## Computed distance to the site's neighbours and maximum gap near the Fermi level: point defects in crystals that contain tellurium

We calculated the distance to the site's neighbours and maximum gap near the Fermi level for 14 point defects in crystals that contain tellurium and collected the results in the table below. The method was PBE, and the program was VASP.

```
crystal      crystal structure                                                                defect  mean distance to neighbours (Å)  max. gap near the Fermi level (eV)
MgTe                  wurtzite  Br-doped, −0.5% biaxial strain in the (0001) plane, cell of 36 atoms                           2.8359                                2.09
LaCuTeO                 P4/nmm                                                                25% Mg                           2.8754                                1.68
GaTe                         –                                     Bi-doped, sheet, cell of 36 atoms                           2.7181                                1.28
InTe                         –                                                          25% I, sheet                           3.1224                                0.93
ZnTe                     I-4m2                        25% I, −1.2% biaxial strain in the (001) plane                           2.8947                                0.88
MgCdTeS                     Cm                   11.1% Al, −0.5% biaxial strain in the (11-20) plane                           2.5429                                0.85
Pb5Te4Se                  Fmmm                                            Ag-doped, cell of 30 atoms                           3.1499                                0.79
Bi2Sb2Te3S3                  –                                     Hf-doped, sheet, cell of 20 atoms                           2.7705                                0.79
PbTe                 rock salt                                            Cu-doped, cell of 32 atoms                           3.0513                                0.70
MgCd2Te2S                 Imm2                         10% Al, +2% biaxial strain in the (100) plane                           2.5196                                0.59
Pb8Te7Se                  C2/m                                                              6.25% Sb                           3.1504                                0.53
Sc2GeTe4                 I-4m2                                                                10% Pb                           3.1813                                0.43
HgTe                    P3_221                                            Ag-doped, cell of 24 atoms                           2.7595                                0.33
Sc4Te2Se3S                   –                                     Br-doped, sheet, cell of 20 atoms                           2.7746                                0.32
```

Sorting the crystals by maximum gap near the Fermi level did not put the distance to the site's neighbours in any clear order. Looking down the distance to the site's neighbours column, we found the largest value for Sc2GeTe4 with 10% Pb (3.1813 Å) and the smallest for MgCd2Te2S with 10% Al (2.5196 Å). We split the table into two groups. The 4 crystals that contain sulfur had a mean distance to the site's neighbours of 2.6519 Å, and the rest had a mean of 2.9739 Å.